The table reports Debye temperature and volume per atom for 12 crystals that contain niobium. These values were not measured but calculated, with MACE-MPA-0 in MACE. These calculations leave open whether every crystal listed can actually be prepared. Some of them exist only on paper.

```
crystal                    elastic Debye temperature (K)  volume per atom (Å³)
Ta2NbCo12W (I4/mmm)                               474.14                12.072
NbMoN2 (Imm2)                                     646.79                10.458
LaY3Ta2Nb2O16 (C2)                                425.36                13.101
TaNbAl6 (C2/m)                                    588.32                15.344
Nb5Se3S (Cm)                                      329.69                18.514
NbAlO4 (Pbcn)                                     659.80                10.464
NbGe2 (I4/mmm)                                    431.16                16.703
NbPbO3 (cubic perovskite)                         330.86                13.952
ZrNb2WN4 (P3m1)                                   549.52                11.051
NbPO5 (P4/nmm)                                    532.73                12.814
NbW2Mo2 (Fmmm)                                    391.76                16.267
Nb8FeCoSi2 (P422)                                 438.94                16.210
```

Values of the Debye temperature range from 329.69 K for Nb5Se3S to 659.80 K for NbAlO4. Crystals with a higher Debye temperature tend to have a smaller volume per atom. Counter to the trend, TaNbAl6 shows a volume per atom of 15.344 Å³, which is larger than the 12.072 Å³ found for Ta2NbCo12W, even though TaNbAl6 has the higher Debye temperature (588.32 K against 474.14 K).